Density and mean nearest-neighbour distance, crystals that contain zinc

The density and mean nearest-neighbour distance of 8 crystals that contain zinc were calculated with PET-OMat-S, using UPET, and are given in the table. Mean atomic mass is taken from the formula alone.

```
crystal,structure,density (g/cm³),mean nearest-neighbour distance (Å),mean atomic mass (u)
MnZnO3,I4/mcm,5.584,1.953,33.66
Cu2ZnSnSe4,Aem2,5.398,2.444,78.38
Zn3CdTeSe3,Pmm2,5.254,2.551,84.13
Zn2Pt,antifluorite,10.121,2.589,108.61
SrZnPdSi2,I-4m2,5.577,2.633,63.12
ScZnCu,Cmcm,5.872,2.634,57.96
Ba2ZnS3,Pnma,4.385,2.650,72.70
ZnTe,R3m,5.420,2.677,96.49
```

Density is highest for Zn2Pt (10.121 g/cm³) and lowest for Ba2ZnS3 (4.385 g/cm³). Between density and mean nearest-neighbour distance the table shows no evident link. For MnZnO3 and SrZnPdSi2, density nearly matches (5.584 g/cm³ vs 5.577 g/cm³), but mean nearest-neighbour distance does not (1.953 Å vs 2.633 Å).